**Crystals that contain tin: formation energy and minimum direct gap**

The following table holds calculated formation energy and minimum direct gap for 11 crystals that contain tin. SIESTA 5.4.2 was used with AM05 for all of them.

```
crystal     structure  formation energy (eV/atom)  minimum direct gap (eV)
KSnAs          P6_3mc                      -0.429                     0.45
SrSnN2         P4/nmm                      -0.443                     0.70
GeSn3O8           R3m                      -1.075                     1.11
Zn2GeSnO6          R3                      -1.510                     1.19
SrSnO3         I4/mcm                      -2.319                     1.54
MgSnO2         P4/nmm                      -1.688                     2.14
HfSnPb2O6        I4mm                      -1.989                     2.65
Sr2TiSnO6       Fm-3m                      -2.761                     3.17
Cs2GeSnCl6         Pm                      -1.582                     3.32
Ca2ZrSnO6      P4/mmm                      -2.662                     3.44
CsTlSnF6         P3m1                      -2.491                     4.77
```

The formation energy ranges from -2.761 eV/atom for Sr2TiSnO6 to -0.429 eV/atom for KSnAs. Compare the minimum direct gap with the formation energy. Where the minimum direct gap is larger, the formation energy tends to be lower. Compare Cs2GeSnCl6 with SrSnO3. Cs2GeSnCl6 has a minimum direct gap of 3.32 eV, SrSnO3 one of 1.54 eV. Still, Cs2GeSnCl6 has a higher formation energy, with -1.582 eV/atom against -2.319 eV/atom. 7 crystals in the table contain oxygen. Their mean formation energy is -2.001 eV/atom. The mean for the others is -1.236 eV/atom.